Calculated band gap and volume per atom of crystals that contain oxygen

We consider here 9 crystals that contain oxygen, whose band gap and volume per atom were computed with RPBE+U in VASP 6.6.1 and are listed in the table that follows.

```json
[
  {"crystal": "CuScO2", "structure": "P4/mmm", "band gap (eV)": 0.00, "volume per atom (Å³)": 11.008},
  {"crystal": "ZrHfSi2O8", "structure": "I-4m2", "band gap (eV)": 4.61, "volume per atom (Å³)": 11.309},
  {"crystal": "ZnO", "structure": "P4_2/mmc", "band gap (eV)": 0.00, "volume per atom (Å³)": 12.260},
  {"crystal": "AlCuO2", "structure": "P4mm", "band gap (eV)": 0.00, "volume per atom (Å³)": 11.233},
  {"crystal": "ZrHfTi2O8", "structure": "I-4m2", "band gap (eV)": 3.56, "volume per atom (Å³)": 12.867},
  {"crystal": "CuO", "structure": "P4_2/mmc", "band gap (eV)": 0.00, "volume per atom (Å³)": 11.526},
  {"crystal": "HfSnO4", "structure": "R-3m", "band gap (eV)": 1.99, "volume per atom (Å³)": 11.325},
  {"crystal": "ZrHfGe2O8", "structure": "I-4m2", "band gap (eV)": 4.09, "volume per atom (Å³)": 12.219},
  {"crystal": "ZnCO3", "structure": "R-3c", "band gap (eV)": 4.07, "volume per atom (Å³)": 9.681}
]
```

One looks in vain here for a systematic link between the band gap and the volume per atom. Those crystals that contain zirconium, 3 in number, average 4.09 eV in band gap, whereas the rest average 1.01 eV.